**Results for point defects in crystals that contain tin: density of states near the Fermi level, maximum shift of a host atom and outward shift of the neighbours**

The values in this table come from PBEsol calculations in VASP and cover the density of states near the Fermi level, maximum shift of a host atom and outward shift of the neighbours of 12 point defects in crystals that contain tin.

```
crystal	crystal structure	defect	DOS within 0.4 eV of the Fermi level (states/eV per atom)	max. shift of a host atom (Å)	mean outward shift of neighbours (Å)
SnSb	rock salt	Sb-on-Sn antisite, cell of 32 atoms	0.469	0.00	0.0
Ag2AuSn	P4/mmm	Au vacancy, cell of 31 atoms	0.320	0.07	0.0
Ni2AuSn	Heusler	Ni-on-Sn antisite, cell of 32 atoms	0.638	0.08	0.0
Ti2SnB	P6_3/mmc	Ti vacancy, cell of 31 atoms	0.529	0.11	-0.1
Ca2GaSn	Amm2	Ga-on-Sn antisite, cell of 28 atoms	0.447	0.12	-0.1
Ti3Sn	P6_3/mmc	Sn-on-Ti antisite, cell of 24 atoms	1.135	0.13	0.0
GaSnTe2	P4/mmm	Ga vacancy, cell of 31 atoms	0.453	0.16	0.1
Si3Ge2Sn3C4	Cm	Ge-on-Sn antisite (next to 4 C), cell of 36 atoms	0.192	0.34	0.1
Li7Sn2	Cmmm	Sn vacancy (next to 14 Li), cell of 35 atoms	0.222	0.35	0.1
Si5Sn3	P3m1	Sn vacancy (next to 1 Si and 3 Sn), cell of 31 atoms	0.246	0.61	-0.5
Si2GeSnC2	P3m1	C vacancy (next to 3 Si and 1 Sn), cell of 23 atoms	0.201	0.64	-0.1
SiSn	R3m	Sn vacancy (site 2 of 5), cell of 29 atoms	0.241	2.51	-0.8
```

The Sn-on-Ti antisite in Ti3Sn has the highest density of states near the Fermi level in the table, at 1.135 states/eV per atom, and the Ge-on-Sn antisite in Si3Ge2Sn3C4 the lowest, at 0.192 states/eV per atom. The table shows a tendency for the density of states near the Fermi level to decrease as the maximum shift of a host atom increases. The tendency does not hold between the Sn-on-Ti antisite in Ti3Sn and the Au vacancy in Ag2AuSn: the maximum shift of a host atom is 0.13 Å for the Sn-on-Ti antisite in Ti3Sn and 0.07 Å for the Au vacancy in Ag2AuSn, but the density of states near the Fermi level is 1.135 states/eV per atom for the Sn-on-Ti antisite in Ti3Sn and 0.320 states/eV per atom for the Au vacancy in Ag2AuSn, so the Sn-on-Ti antisite in Ti3Sn has the higher density of states near the Fermi level.